Debye temperature, elastic constant C44, longitudinal speed of sound and density of states near the Fermi level of crystals that contain bismuth

In this exercise we look at 11 crystals that contain bismuth. Their Debye temperature, elastic constant C44, longitudinal speed of sound and density of states near the Fermi level were calculated with PBEsol, using GPAW, and are listed in the table.

```
crystal	structure	elastic Debye temperature (K)	C44 (GPa)	longitudinal speed of sound (km/s)	DOS within 0.2 eV of the Fermi level (states/eV per atom)
RbBiO3	cubic perovskite	418	59	5.109	0.4
NbSiBi	P4/nmm	376	103	5.061	0.3
TlBiO3	cubic perovskite	320	48	4.357	0.4
HfCoBi	half-Heusler	296	62	4.283	0.9
NiBi	NiAs type	244	56	3.759	0.6
Mg3Bi	Cu3Au type	207	21	3.607	0.4
LiMgBi	half-Heusler	234	26	3.529	0.3
LaBi	rock salt	188	16	3.336	0.2
SnBi	rock salt	175	12	3.111	0.6
CsBi	P4/mmm	160	21	2.633	0.4
CaPbBi2	P4/mmm	119	20	2.584	0.6
```

RbBiO3 has the highest Debye temperature in the table, 418 K, and CaPbBi2 the lowest, 119 K. On the whole, the Debye temperature is higher where the longitudinal speed of sound is higher. Against this tendency, Mg3Bi has a higher longitudinal speed of sound than LiMgBi (3.607 km/s against 3.529 km/s) and still a lower Debye temperature (207 K against 234 K).